In this exercise we work with 12 crystals that contain bromine, whose static permittivity, refractive index and mean nearest-neighbour distance were computed at the PBE+D3(BJ) level in Quantum ESPRESSO.

| crystal | structure | static relative permittivity | long-wavelength refractive index | mean nearest-neighbour distance (Å) |
|---|---|---|---|---|
| CsBr | rock salt | 6 | 1.6 | 3.6324 |
| SrHBr | P4/nmm | 9 | 2.0 | 2.7197 |
| BiSBr | Pnma | 34 | 3.0 | 2.7747 |
| KAgBr2 | P-3m1 | 8 | 1.9 | 2.9895 |
| CdGeBr6 | R3 | 9 | 2.2 | 2.5490 |
| Al2Se2BrCl | Pmm2 | 14 | 2.4 | 2.4648 |
| LiCuBr2 | P-4m2 | 6 | 2.0 | 2.4833 |
| InBrO | Pmmn | 9 | 2.1 | 2.3267 |
| BeIBr | Ima2 | 4 | 1.9 | 2.2639 |
| BeBrCl | Ima2 | 4 | 1.7 | 2.0797 |
| MgBr2 | CdI2 type | 6 | 1.9 | 2.6726 |
| SnPbBr6 | R3 | 10 | 2.1 | 2.6980 |

If the rows are compared pairwise, the one with the higher refractive index usually also has the higher static permittivity. BeIBr runs against this trend. Its refractive index is higher than that of CsBr (1.9 against 1.6), yet its static permittivity is lower (4 against 6). Of all entries, BiSBr shows the highest refractive index (3.0), while CsBr shows the lowest (1.6).